**Calculated change in volume per atom, distance to the site's neighbours and density of states near the Fermi level of point defects in crystals that contain rhodium**

Listed below are 7 point defects in crystals that contain rhodium, each with its change in volume per atom, distance to the site's neighbours and density of states near the Fermi level as calculated with PBEsol in VASP 6.6.1.

```
crystal   crystal structure                      defect  change in volume (%)  mean distance to neighbours (Å)  DOS within 0.4 eV of the Fermi level (states/eV per atom)
Rh                      fcc  Pd-doped, cell of 27 atoms                  0.29                            2.694                                                      1.369
BaRh2As2             I4/mmm   P-doped, cell of 25 atoms                 -0.72                            2.312                                                      0.640
Al3Rh            Cu3Au type  Mn-doped, cell of 32 atoms                 -0.27                            2.693                                                      0.354
TiRh2W               P4/mmm                      25% Mo                 -0.30                            2.738                                                      0.864
RhB               NiAs type   C-doped, cell of 32 atoms                 -0.06                            2.148                                                      0.155
PtRhO4                 Cmmm  In-doped, cell of 24 atoms                  2.92                            2.078                                                      0.504
LaRh3B                Pm-3m                    12.5% Al                  2.75                            2.294                                                      0.597
```

Across the table, the density of states near the Fermi level is highest for Pd-doped Rh (1.369 states/eV per atom) and lowest for C-doped RhB (0.155 states/eV per atom). A larger distance to the site's neighbours is, for the most part, accompanied by a higher density of states near the Fermi level. An exception appears with Mn-doped Al3Rh and LaRh3B with 12.5% Al. Although Mn-doped Al3Rh has the larger distance to the site's neighbours (2.693 Å against 2.294 Å), its density of states near the Fermi level of 0.354 states/eV per atom is lower than the 0.597 states/eV per atom of LaRh3B with 12.5% Al. Although Pd-doped Rh and Mn-doped Al3Rh are almost alike in distance to the site's neighbours, at 2.694 Å and 2.693 Å, their densities of states near the Fermi level of 1.369 states/eV per atom and 0.354 states/eV per atom are clearly apart.